The density and entropy at 298 K of crystals of space group P4/mmm that contain lanthanum

Below you will find 7 crystals of space group P4/mmm that contain lanthanum. Their density and entropy at 298 K were calculated with PBEsol, and VASP 6.6.1 was the program used. Only the mean atomic mass is not calculated here. It is simply derived from the formula of each crystal.

```json
[
  {"crystal": "SrLa", "mean atomic mass (u)": 113.3, "density (g/cm³)": 4.556, "entropy at 298 K (J/(K·mol of atoms))": 55.9},
  {"crystal": "LaSnPb2", "mean atomic mass (u)": 168.0, "density (g/cm³)": 9.876, "entropy at 298 K (J/(K·mol of atoms))": 52.0},
  {"crystal": "La2BiSb", "mean atomic mass (u)": 152.1, "density (g/cm³)": 7.351, "entropy at 298 K (J/(K·mol of atoms))": 45.2},
  {"crystal": "La2PTe", "mean atomic mass (u)": 109.1, "density (g/cm³)": 6.104, "entropy at 298 K (J/(K·mol of atoms))": 39.3},
  {"crystal": "La2PSe", "mean atomic mass (u)": 96.9, "density (g/cm³)": 5.981, "entropy at 298 K (J/(K·mol of atoms))": 35.9},
  {"crystal": "La2PS", "mean atomic mass (u)": 85.2, "density (g/cm³)": 5.537, "entropy at 298 K (J/(K·mol of atoms))": 32.8},
  {"crystal": "LaScP2", "mean atomic mass (u)": 61.5, "density (g/cm³)": 4.486, "entropy at 298 K (J/(K·mol of atoms))": 31.0}
]
```

A quick scan shows that the entropy at 298 K ranges from 31.0 J/(K·mol of atoms) for LaScP2 up to 55.9 J/(K·mol of atoms) for SrLa. As a general pattern, the mean atomic mass tends to be higher where the entropy at 298 K is higher. Some crystals may not follow it. Exceptions do occur, such as SrLa compared with LaSnPb2. With 55.9 J/(K·mol of atoms) against 52.0 J/(K·mol of atoms), SrLa has the higher entropy at 298 K, but its mean atomic mass (113.3 u) is lower than that of LaSnPb2 (168.0 u). Splitting the table into two groups helps. Those that contain phosphorus, 4 crystals in all, average 34.8 J/(K·mol of atoms) in entropy at 298 K, compared with 51.0 J/(K·mol of atoms) for the rest. A clear trend appears in La2PS 32.8 J/(K·mol of atoms), La2PSe 35.9 J/(K·mol of atoms), La2PTe 39.3 J/(K·mol of atoms). Going down the group for the one element that changes, the entropy at 298 K goes up at every step.